### Table of density and effective hole mass: crystals of four elements

Listed below are 14 crystals of four elements together with their density and effective hole mass. The values come from r2SCAN calculations performed in VASP 6.6.1.

| crystal | density (g/cm³) | hole mass (mₑ) |
|---|---|---|
| GaIn2As2P (I-4m2) | 5.19 | 0.092 |
| AlGa3Sb3P (R3m) | 4.93 | 0.128 |
| ZnSiSbAs (I2_12_12_1) | 4.93 | 0.156 |
| SrCa2AsN (P4/mmm) | 3.68 | 0.232 |
| Al5InAs3P3 (Cm) | 3.49 | 0.329 |
| ZnCd2HgS4 (P3m1) | 5.33 | 0.349 |
| NbCu3Te2S2 (Cmm2) | 5.33 | 0.466 |
| Sc6AlInN8 (P2) | 4.83 | 0.506 |
| GaInSeS (Pmn2_1) | 5.02 | 0.687 |
| Cd2PbTe2Se (Imm2) | 5.77 | 0.688 |
| Mg2Zn5CdO8 (Cm) | 5.17 | 0.893 |
| TaBi2SbO8 (P2/c) | 7.43 | 0.950 |
| K2VAgS4 (Fddd) | 2.89 | 1.239 |
| Sr2IBrCl2 (P-6m2) | 2.83 | 2.196 |

The density is highest for TaBi2SbO8 and lowest for Sr2IBrCl2, with values of 7.43 g/cm³ and 2.83 g/cm³ respectively. In this set of crystals, the effective hole mass shows no clear dependence on the density. A mean density of 5.76 g/cm³ is found for the 3 crystals that contain antimony, against 4.50 g/cm³ for all other entries.